**Computed density and formation energy across crystals that contain antimony**

The following table gathers 7 crystals that contain antimony, together with their density and formation energy as calculated at the LAK level in VASP. Keep in mind that the mean atomic mass needs no calculation at all: the formula alone determines it.

```
crystal	structure	density (g/cm³)	formation energy (eV/atom)	mean atomic mass (u)
PdSb	rock salt	8.349	-0.138	114.09
SbO2	C2/c	6.473	-1.674	51.25
GeSb2S4	I-4m2	4.345	-0.104	63.48
K2Ca2SbAs	P4mm	2.696	-0.903	59.17
Y3Sc3FeSbP	Pm	4.790	-0.504	67.80
CsZnSb	P-6m2	4.623	-0.529	106.68
Na3SbS4	I-43m	2.822	-0.986	39.87
```

On the whole, the formation energy rises along with the mean atomic mass: where the mean atomic mass is higher, the formation energy is usually higher too. Not every pair follows the trend. Compare CsZnSb and GeSb2S4: the mean atomic mass is 106.68 u for CsZnSb and 63.48 u for GeSb2S4, while the formation energy is -0.529 eV/atom and -0.104 eV/atom, so here the formation energy is lower for the crystal whose mean atomic mass is higher.